Minimum direct gap and electron affinity of films with (11-20) faces

For this table we took 11 films with (11-20) faces and ran PBEsol calculations in VASP 6.6.1 to get their minimum direct gap and electron affinity.

| crystal | crystal structure | film | minimum direct gap (eV) | electron affinity (eV) |
|---|---|---|---|---|
| Al3InSb3As(11-20) | R3m | 13.0 Å | 0.3 | 4.394 |
| In2CS(11-20) | R3m | 7.6 Å | 0.7 | 4.378 |
| MgZnCd2O4(11-20) | P3m1 | 8.5 Å | 0.8 | 4.764 |
| SrHfSb2(11-20) | R-3m | 4.2 Å | 0.9 | 3.455 |
| GaInN2(11-20) | R3m | 6.7 Å | 1.1 | 4.565 |
| Ge(11-20) | P6_3/mmc | 10.0 Å, H-capped | 1.2 | 3.448 |
| SiGe3Sn2(11-20) | P3m1 | 6.3 Å, H-capped | 1.4 | 3.506 |
| CdSnP2(11-20) | R3m | 4.2 Å | 1.4 | 4.205 |
| ScGaO3(11-20) | R3c | 10.3 Å | 3.2 | 3.792 |
| Na5BrCl4(11-20) | R-3m | 6.0 Å | 3.8 | 2.056 |
| YAlO3(11-20) | R-3c | 10.5 Å | 4.1 | 2.479 |

When we lined up minimum direct gap against electron affinity, the crystals with a larger minimum direct gap mostly had a smaller electron affinity, though not in every case. Take CdSnP2(11-20) and SrHfSb2(11-20). CdSnP2(11-20) had a larger minimum direct gap (1.4 eV vs. 0.9 eV) but a larger electron affinity (4.205 eV vs. 3.455 eV), which went against the trend. Averaged over the 3 crystals that contain indium, the electron affinity came to 4.446 eV, and over the rest to 3.463 eV. For electron affinity, the range ran from 2.056 eV for Na5BrCl4(11-20) up to 4.764 eV for MgZnCd2O4(11-20).